## Calculated elastic constant C44, density of states near the Fermi level, shear modulus and bulk modulus for crystals that contain nitrogen

We ran PBEsol calculations in the unnamed code on 8 crystals that contain nitrogen, and the table shows the resulting elastic constant C44, density of states near the Fermi level, shear modulus and bulk modulus.

| crystal | structure | C44 (GPa) | DOS within 0.2 eV of the Fermi level (states/eV per atom) | shear modulus (GPa) | bulk modulus (GPa) |
|---|---|---|---|---|---|
| TaNb3CN3 | P3m1 | 37 | 0.35 | 55.54 | 238 |
| Zr3CN2 | P-3m1 | 190 | 0.30 | 169.15 | 257 |
| Ti3CN2 | P-3m1 | 223 | 0.37 | 206.22 | 289 |
| ZrMo3CN3 | P3m1 | 230 | 0.38 | 222.59 | 335 |
| NbMoN2 | P-6m2 | 171 | 0.44 | 201.01 | 356 |
| TaN | rock salt | 64 | 0.41 | 130.11 | 359 |
| VMoN2 | P-6m2 | 208 | 0.46 | 243.28 | 368 |
| WMoN2 | P-6m2 | 119 | 0.51 | 174.37 | 386 |

WMoN2 shows the highest density of states near the Fermi level in this set, 0.51 states/eV per atom, and Zr3CN2 the lowest, 0.30 states/eV per atom. On the whole, the density of states near the Fermi level follows the bulk modulus: where the bulk modulus is higher, the density of states near the Fermi level tends to be higher too. The tendency does not hold for Zr3CN2 and TaNb3CN3. Although the bulk modulus of Zr3CN2 is higher (257 GPa against 238 GPa), its density of states near the Fermi level is lower than that of TaNb3CN3 (0.30 states/eV per atom against 0.35 states/eV per atom).